**Films with (11-20) faces that contain nitrogen: density of states near the Fermi level and work function**

All entries are calculated values: the density of states near the Fermi level and work function of 6 films with (11-20) faces that contain nitrogen, computed with rev-vdW-DF2 using CP2K 2026.2. Prior to these calculations, all structures were relaxed with PBEsol.

| crystal | crystal structure | film | DOS within 0.2 eV of the Fermi level (states/eV per atom) | work function (eV) |
|---|---|---|---|---|
| Ti3AlN4(11-20) | P3m1 | 4.8 Å | 0.348 | 3.58 |
| ZrHfCN(11-20) | R3m | 9.7 Å | 0.380 | 3.51 |
| HfTaCN(11-20) | R3m | 7.9 Å | 0.427 | 3.93 |
| TaN(11-20) | WC type | 7.3 Å | 0.534 | 4.65 |
| TaNbN(11-20) | P3m1 | 7.7 Å | 0.617 | 3.93 |
| Re3N(11-20) | P-6m2 | 5.6 Å | 0.622 | 4.94 |

A larger work function is, for most entries, accompanied by a higher density of states near the Fermi level. Compared with ZrHfCN(11-20), Ti3AlN4(11-20) combines a larger work function (3.58 eV versus 3.51 eV) with a lower density of states near the Fermi level (0.348 states/eV per atom versus 0.380 states/eV per atom), contrary to the tendency stated above. No crystal in the table exceeds the work function of Re3N(11-20) (4.94 eV), and none falls below that of ZrHfCN(11-20) (3.51 eV).